We calculated the maximum shift of a host atom, maximum gap near the Fermi level and outward shift of the neighbours of 11 point defects in crystals that contain magnesium. The method was PBEsol. The calculations ran in the unnamed plane-wave code.

| crystal | crystal structure | defect | max. shift of a host atom (Å) | max. gap near the Fermi level (eV) | mean outward shift of neighbours (Å) |
|---|---|---|---|---|---|
| MgZn6Te7 | R3m | Zn vacancy (site 2 of 6), cell of 41 atoms | 0.346 | 1.0 | -0.20 |
| MgZnSiO4 | Imma | O vacancy (next to 1 Mg, 1 Si and 2 Zn), cell of 27 atoms | 0.266 | 1.3 | -0.13 |
| MgZn3Se2S2 | P3m1 | S vacancy (next to 3 Mg and 1 Zn), cell of 31 atoms | 0.562 | 1.4 | -0.26 |
| Mg4ZnCdO6 | Pm | O vacancy (next to 5 Mg and 1 Zn), cell of 23 atoms | 0.515 | 1.4 | -0.01 |
| Mg2Zn3CdO6 | P3m1 | Zn-on-Cd antisite, cell of 48 atoms | 0.115 | 1.4 | -0.11 |
| MgGa2GeN4 | I-4 | Ge-on-Ga antisite (site 1 of 2), cell of 40 atoms | 0.057 | 1.8 | -0.06 |
| Mg3ZnO4 | Pm-3m | O vacancy (next to 4 Mg and 2 Zn), cell of 31 atoms | 0.223 | 2.0 | -0.03 |
| MgTiO3 | C2/m | O vacancy (4-fold site), cell of 29 atoms | 0.097 | 2.5 | 0.05 |
| MgSiO3 | R3c | Si-on-Mg antisite, cell of 40 atoms | 0.186 | 3.0 | 0.05 |
| Mg2TiGeO6 | R3 | Mg vacancy (site 2 of 2), cell of 39 atoms | 0.119 | 3.2 | 0.10 |
| Mg2Al3GaO8 | R-3m | Al vacancy, cell of 27 atoms | 0.255 | 3.7 | 0.19 |

The largest maximum gap near the Fermi level in the table belongs to the Al vacancy in Mg2Al3GaO8, at 3.7 eV. The smallest belongs to the Zn vacancy in MgZn6Te7, at 1.0 eV. Crystals with a larger outward shift of the neighbours mostly have a larger maximum gap near the Fermi level as well. Not every pair follows the trend. For the O vacancy in MgZnSiO4, the outward shift of the neighbours is -0.13 Å and the maximum gap near the Fermi level is 1.3 eV. For the S vacancy in MgZn3Se2S2, they are -0.26 Å and 1.4 eV. So the O vacancy in MgZnSiO4 has the larger outward shift of the neighbours but the smaller maximum gap near the Fermi level. The mean maximum gap near the Fermi level is 1.4 eV for the 6 crystals that contain zinc. It is 2.8 eV for the others.